### Calculated maximum shift of a host atom and outward shift of the neighbours of point defects in crystals that contain nitrogen

For each of 15 point defects in crystals that contain nitrogen, the table shows the maximum shift of a host atom and outward shift of the neighbours. These are calculated values (MACE-MPA-0+D3(BJ), MACE).

| crystal | crystal structure | defect | max. shift of a host atom (Å) | mean outward shift of neighbours (Å) |
|---|---|---|---|---|
| Si2Ge3SnN8 | Pm | N vacancy (site 4 of 8), cell of 27 atoms | 0.40 | -0.10 |
| Zn4Si3GeN8 | P1 | N vacancy (site 2 of 8), cell of 31 atoms | 0.30 | -0.11 |
| InAlN2 | P3m1 | In-on-Al antisite, cell of 36 atoms | 0.22 | 0.21 |
| Zr3Ge3N8 | R-3m | Zr vacancy (6-fold site), cell of 27 atoms | 0.21 | 0.16 |
| Ga3InN4 | P3m1 | N vacancy (site 2 of 4), cell of 31 atoms | 0.20 | -0.08 |
| Sc3Al2N5 | C2/m | N vacancy (site 1 of 3), cell of 29 atoms | 0.19 | 0.11 |
| ZnAl6SiN8 | Pm | N vacancy (site 6 of 6), cell of 31 atoms | 0.16 | -0.08 |
| Si2GeN4 | Pm | Ge vacancy (site 1 of 2), cell of 41 atoms | 0.15 | -0.02 |
| GaIn3N4 | P3m1 | N vacancy (site 2 of 4), cell of 31 atoms | 0.15 | -0.14 |
| Cu3N | ReO3 type | Cu vacancy, cell of 31 atoms | 0.14 | -0.02 |
| Si3N4 | P6_3/m | N vacancy (site 1 of 2), cell of 27 atoms | 0.08 | -0.08 |
| SiGe5N8 | F-43m | Ge vacancy (4-fold site), cell of 27 atoms | 0.08 | 0.08 |
| ScAlN2 | P4/mmm | Sc vacancy, cell of 31 atoms | 0.08 | 0.03 |
| Al5GaN6 | Cm | N vacancy (site 6 of 6), cell of 35 atoms | 0.07 | -0.06 |
| BN | – | B vacancy, sheet, cell of 31 atoms | 0.06 | 0.06 |

In this set, the outward shift of the neighbours and the maximum shift of a host atom seem to vary independently of each other.